**Results for crystals of space group P-6m2: densities of states near the Fermi level**

For 14 crystals of space group P-6m2, the densities of states near the Fermi level were calculated with LDA, using GPAW, and are summarised in the table. Prior to these calculations, the structures had been relaxed with PBE+D3(BJ). The mean atomic mass is not a result of the calculations but follows from the formula.

<table>
<tr><th>crystal</th><th>DOS within 0.2 eV of the Fermi level (states/eV per atom)</th><th>mean atomic mass (u)</th></tr>
<tr><td>TiWSe2S2</td><td>0.236</td><td>75.6</td></tr>
<tr><td>ReSnS4</td><td>0.371</td><td>72.2</td></tr>
<tr><td>GaAuTeSe</td><td>0.405</td><td>118.3</td></tr>
<tr><td>TaBi2SbBr2</td><td>0.486</td><td>146.7</td></tr>
<tr><td>HfTaSe4</td><td>0.490</td><td>112.6</td></tr>
<tr><td>VWS4</td><td>0.507</td><td>60.5</td></tr>
<tr><td>TiMoTe2Se2</td><td>0.520</td><td>92.8</td></tr>
<tr><td>PtMoS4</td><td>0.537</td><td>69.9</td></tr>
<tr><td>TaReTe2S2</td><td>0.572</td><td>114.4</td></tr>
<tr><td>PtSeS</td><td>0.580</td><td>102.0</td></tr>
<tr><td>ZrReS4</td><td>0.595</td><td>67.6</td></tr>
<tr><td>TaSbSe4</td><td>0.650</td><td>103.1</td></tr>
<tr><td>VReS4</td><td>0.853</td><td>60.9</td></tr>
<tr><td>NbReTe2S2</td><td>0.984</td><td>99.7</td></tr>
</table>

The density of states near the Fermi level is highest for NbReTe2S2, with 0.984 states/eV per atom, and lowest for TiWSe2S2, with 0.236 states/eV per atom. A clear connection between the density of states near the Fermi level and the mean atomic mass is not apparent in these data. If the table is divided, the 5 crystals that contain rhenium give a mean density of states near the Fermi level of 0.675 states/eV per atom, and the others give 0.490 states/eV per atom.